Crystals of the CdI2 type, bulk modulus, lattice parameter c and elastic constant C33

The table below lists 11 crystals of the CdI2 type with their bulk modulus, lattice parameter c and elastic constant C33. All values were calculated with PET-OMat-S+D3(BJ) in UPET 0.3.1.

```
crystal  bulk modulus (GPa)  c (Å)  C33 (GPa)
SiSe2                  52.1  6.125         62
HfS2                   42.2  5.727         52
ZrSe2                  41.2  6.031         61
ZrS2                   41.2  5.704         53
HfSe2                  39.8  6.059         50
SnSe2                  35.5  6.024         30
VBr2                   26.7  5.991         33
MgBr2                  25.6  6.237         34
VI2                    23.3  6.465         26
VCl2                   19.4  5.557         14
MgI2                   17.9  6.821         25
```

On the whole, a higher elastic constant C33 tends to come with a higher bulk modulus. This does not hold for MgBr2 and SnSe2. The elastic constant C33 of MgBr2 is higher (34 GPa against 30 GPa), but its bulk modulus of 25.6 GPa is lower than the 35.5 GPa of SnSe2. The bulk modulus is highest for SiSe2 (52.1 GPa) and lowest for MgI2 (17.9 GPa). The 4 crystals that contain selenium have a mean bulk modulus of 42.1 GPa, while the others average 28.0 GPa. Going down the group in the series VCl2 19.4 GPa, VBr2 26.7 GPa, VI2 23.3 GPa, the bulk modulus does not change in one direction only.